Here you find 9 crystals that contain rhenium, each with its density, maximum zone-centre phonon frequency without LO shift and minimum optical phonon frequency. These numbers come from LDA calculations run in SIESTA.

| crystal | density (g/cm³) | max. phonon at Γ, no LO shift (cm⁻¹) | min. optical phonon at Γ (cm⁻¹) |
|---|---|---|---|
| Mn2ReSi (Heusler) | 11.778 | 336 | 183.2 |
| ReSeS (R3m) | 9.279 | 375 | 151.6 |
| Nb3ReS8 (R3m) | 5.705 | 407 | 132.7 |
| ReTeS (R3m) | 9.725 | 385 | 106.0 |
| CsRe2P2 (I4/mmm) | 8.880 | 399 | 71.1 |
| ScRe6Ge6 (P6/mmm) | 13.076 | 301 | 43.2 |
| ReMoSe2S2 (P3m1) | 7.828 | 442 | 33.0 |
| ReW2O9 (Cmmm) | 7.274 | 1007 | 30.2 |
| ReTeS (P6_3mc) | 9.800 | 387 | 24.8 |

ScRe6Ge6 has the highest density of all entries (13.076 g/cm³), while Nb3ReS8 has the lowest (5.705 g/cm³). Crystals with a higher density mostly have a lower maximum zone-centre phonon frequency without LO shift. An exception: ReTeS (P6_3mc) has a density of 9.800 g/cm³ and ReSeS one of 9.279 g/cm³, so the density of ReTeS (P6_3mc) is higher. Even so, the maximum zone-centre phonon frequency without LO shift of ReTeS (P6_3mc) (387 cm⁻¹) is higher than that of ReSeS (375 cm⁻¹). Densities from LDA are usually slightly too high, because the volumes it gives are slightly smaller than measured.